# Films with (100) faces that contain germanium: electron affinity, surface energy relative to the bulk and H2 and minimum direct gap

We consider here 8 films with (100) faces that contain germanium, whose electron affinity, surface energy relative to the bulk and H2 and minimum direct gap were computed with PBE in CP2K and are listed in the table that follows.

\begin{tabular}{lrrrrr}
\hline
crystal & crystal structure & film & electron affinity (eV) & surface energy against bulk and H2 (J/m²) & minimum direct gap (eV) \\
\hline
Ge5Sn(100) & C2/m & 12.5 Å, H-capped & 4.14 & 0.395 & 0.208 \\
SiGeSn(100) & C2/m & 12.4 Å, H-capped & 4.05 & 0.353 & 0.560 \\
Si3Ge2(100) & C2/m & 11.4 Å, H-capped & 3.55 & 0.300 & 1.155 \\
SiGe2(100) & C2/m & 12.0 Å, H-capped & 3.49 & 0.250 & 1.002 \\
Si2Ge3Sn(100) & I-4m2 & 8.2 Å, H-capped & 3.23 & 0.246 & 0.888 \\
SiGe(100) & Pmma & 5.9 Å, H-capped & 2.83 & 0.204 & 1.639 \\
Si4Ge(100) & C2/m & 11.3 Å, H-capped & 3.54 & 0.203 & 1.235 \\
Si3GeSn2(100) & Imm2 & 8.2 Å, H-capped & 3.47 & 0.198 & 0.886 \\
\hline
\end{tabular}

Of the crystals in the table, Ge5Sn(100) has the largest electron affinity, at 4.14 eV, and SiGe(100) the smallest, at 2.83 eV. The surface energy relative to the bulk and H2 and the electron affinity broadly rise together: where the one is higher, the other is usually larger as well.

Compare Si2Ge3Sn(100) with Si4Ge(100): the surface energy relative to the bulk and H2 is higher for Si2Ge3Sn(100) (0.246 J/m², against 0.203 J/m²), whereas the electron affinity is smaller (3.23 eV, against 3.54 eV). SiGe(100) and Si4Ge(100) have almost the same surface energy relative to the bulk and H2 (0.204 J/m² and 0.203 J/m²), but clearly different electron affinities: 2.83 eV and 3.54 eV.